Below are calculated values of the Young's modulus, volume per atom, bulk modulus and density for 14 crystals that contain tungsten. The method throughout was MACE-MPA-0, run in MACE 0.3.16.

```
crystal            Young's modulus (GPa)  volume per atom (Å³)  bulk modulus (GPa)  density (g/cm³)
TaVRuW (F-43m)                       257                15.371                 291           13.957
NbW3Si8 (C2/m)                       442                13.736                 274            8.756
Ir3WO8 (Cmmm)                        204                11.398                 248           10.787
Hf3WMo2N6 (P3)                       121                11.531                 240           11.944
Nb2W2Si7Ge (Pm)                      371                14.170                 229            8.034
Ru3WO8 (Cmmm)                        164                11.209                 217            7.593
Ti2W3SiC6 (P-62m)                     89                11.733                 216            8.815
ErWO4 (Cmmm)                         199                13.346                 176            8.608
TiWO4 (P2_1/c)                       189                11.549                 171            7.086
TaAl5CuW (P4/mmm)                    193                14.758                 168            7.922
ReWMoO9 (P2/m)                       233                15.480                 157            5.453
CrW2O9 (Cmmm)                        177                14.942                 135            5.220
Sr2MgWO6 (Fm-3m)                     197                12.942                 129            6.151
Mg2ZnCdW4O16 (C2)                    137                12.002                 122            7.020
```

On the whole, crystals with a higher density also have a higher bulk modulus. The tendency is not without exceptions. Compare Hf3WMo2N6 and NbW3Si8. Although Hf3WMo2N6 has the higher density (11.944 g/cm³, with 8.756 g/cm³ for NbW3Si8), its bulk modulus is lower, at 240 GPa against 274 GPa. A further case: Ti2W3SiC6 has a higher density than Nb2W2Si7Ge (8.815 g/cm³ as opposed to 8.034 g/cm³), and yet the bulk modulus of Ti2W3SiC6, 216 GPa, is lower than that of Nb2W2Si7Ge, 229 GPa. Bulk modulus runs from 122 GPa for Mg2ZnCdW4O16 up to 291 GPa for TaVRuW.